**Elastic constant C12, shear modulus, elastic constant C13 and elastic constant C33 in a set of crystals of three elements**

Here are 13 crystals of three elements. For each one the table gives the elastic constant C12, shear modulus, elastic constant C13 and elastic constant C33. These are calculated values, from SevenNet-l3i5 runs in SevenNet.

```
crystal            C12 (GPa)  shear modulus (GPa)  C13 (GPa)  C33 (GPa)
VW2N3 (R32)              242               121.76      222.6     664.83
VCrN2 (P4/mmm)           302                51.23      187.9     498.61
GeSnC14 (P-4m2)           58               175.48      177.3     427.38
TaNbC2 (P-6m2)           194               139.58      165.6     756.60
NbCo2Ru (P4/mmm)         250                38.88      164.8     230.73
Mg5Zn2O7 (I4/mmm)         71                88.40      102.8     248.03
Ti6BiSb (P-6m2)          103                11.03      101.9     166.79
Ni2NCl (P4_2)             67                24.67       82.6     123.80
GaNO4 (P3_221)            50                31.49       56.0     175.44
CdSiAs2 (I-42d)           50                19.70       48.5      67.05
AlGa2P3 (P3m1)            51                40.15       42.0     150.10
Ga3In2P5 (R3m)            35                34.67       33.4     126.89
NaLi4F5 (I4/mmm)          29                35.86       32.3     102.01
```

Of all the crystals here, VCrN2 has the highest elastic constant C12: 302 GPa. At the other end sits NaLi4F5, with 29 GPa. Compare the elastic constant C12 with the elastic constant C13. In most cases the crystal whose elastic constant C12 is higher also has the higher elastic constant C13. Ti6BiSb and GeSnC14 break the pattern. With 103 GPa against 58 GPa, Ti6BiSb has the higher elastic constant C12. Its elastic constant C13 of 101.9 GPa is lower than the 177.3 GPa of GeSnC14. For the 3 crystals that contain gallium, the elastic constant C12 averages 45 GPa. For all the others it averages 137 GPa.